The table holds calculated formation energy, lattice parameter a and density. It covers 14 crystals of space group Pmm2 that contain sulfur. The calculations used PBE+D3(BJ) in VASP.

| crystal | formation energy (eV/atom) | a (Å) | density (g/cm³) |
|---|---|---|---|
| NbW2MoS8 | -1.01 | 3.191 | 6.39 |
| TiW2MoS8 | -1.01 | 3.174 | 6.07 |
| InAuSeS | -0.12 | 4.204 | 7.84 |
| TaMoSn2S8 | -0.52 | 3.413 | 5.19 |
| ZrGe2SnS8 | -0.56 | 3.516 | 3.97 |
| Ta2ReMoS8 | -0.94 | 3.246 | 7.00 |
| TaW2SnS8 | -0.70 | 3.303 | 6.73 |
| NbMo3S8 | -1.04 | 3.190 | 5.04 |
| ReMo3S8 | -0.85 | 3.134 | 5.89 |
| AlAuSeS | -0.30 | 3.910 | 6.74 |
| GaAuSeS | -0.08 | 3.998 | 7.66 |
| Ta2ReWS8 | -1.03 | 3.206 | 7.66 |
| VMo3S8 | -1.00 | 3.147 | 4.85 |
| Ta2WMoS8 | -1.06 | 3.225 | 6.88 |

Of all entries, InAuSeS has the largest lattice parameter a: 4.204 Å. At the other end is ReMo3S8, with 3.134 Å. As a rule, the lattice parameter a is larger where the formation energy is higher. The rule is not strict. Not every pair fits. For ReMo3S8 the formation energy is -0.85 eV/atom and the lattice parameter a is 3.134 Å. For Ta2WMoS8 they are -1.06 eV/atom and 3.225 Å. The lattice parameter a of ReMo3S8 is smaller, although its formation energy is higher. The mean lattice parameter a is 4.037 Å for the 3 crystals that contain selenium, and 3.250 Å for the rest. The lattice parameter a increases step by step in AlAuSeS 3.910 Å, GaAuSeS 3.998 Å, InAuSeS 4.204 Å. Only one element changes, down the group.